So what's in the table: 10 films that contain germanium, with electron affinity, surface energy relative to the bulk and H2 and band gap for each, worked out using PBEsol in Quantum ESPRESSO 7.5.

<table>
<tr><th>crystal</th><th>crystal structure</th><th>film</th><th>electron affinity (eV)</th><th>surface energy against bulk and H2 (J/m²)</th><th>band gap (eV)</th></tr>
<tr><td>SiGe7(110)</td><td>C2/m</td><td>13.0 Å, H-capped</td><td>3.915</td><td>0.26</td><td>0.489</td></tr>
<tr><td>GeSn(110)</td><td>zinc blende</td><td>8.6 Å, H-capped</td><td>3.789</td><td>0.40</td><td>0.670</td></tr>
<tr><td>SiGe(001)</td><td>C2/m</td><td>20.1 Å, H-capped</td><td>3.885</td><td>0.34</td><td>0.676</td></tr>
<tr><td>Si4GeSn(010)</td><td>Imm2</td><td>8.0 Å, H-capped</td><td>3.670</td><td>0.22</td><td>0.774</td></tr>
<tr><td>Si3GeSn2(100)</td><td>I-4m2</td><td>6.2 Å, H-capped</td><td>3.619</td><td>0.27</td><td>0.976</td></tr>
<tr><td>SiGeSn2(11-20)</td><td>R3m</td><td>6.4 Å, H-capped</td><td>3.532</td><td>0.34</td><td>1.104</td></tr>
<tr><td>SiGe2Sn(11-20)</td><td>R3m</td><td>6.2 Å, H-capped</td><td>3.418</td><td>0.23</td><td>1.251</td></tr>
<tr><td>Si2GeSn(11-20)</td><td>R3m</td><td>6.1 Å, H-capped</td><td>3.392</td><td>0.15</td><td>1.339</td></tr>
<tr><td>Si5Ge(100)</td><td>I-4m2</td><td>5.8 Å, H-capped</td><td>3.407</td><td>0.18</td><td>1.372</td></tr>
<tr><td>Si3Ge(100)</td><td>Fmm2</td><td>5.8 Å, H-capped</td><td>3.495</td><td>0.21</td><td>1.581</td></tr>
</table>

SiGe7(110) has the largest electron affinity here, 3.915 eV. At the other end is Si2GeSn(11-20), with 3.392 eV. Crystals with a larger electron affinity mostly have a smaller band gap. One exception is Si3Ge(100) against Si2GeSn(11-20): Si3Ge(100) has the larger electron affinity (3.495 eV versus 3.392 eV), but its band gap is larger, 1.581 eV versus 1.339 eV.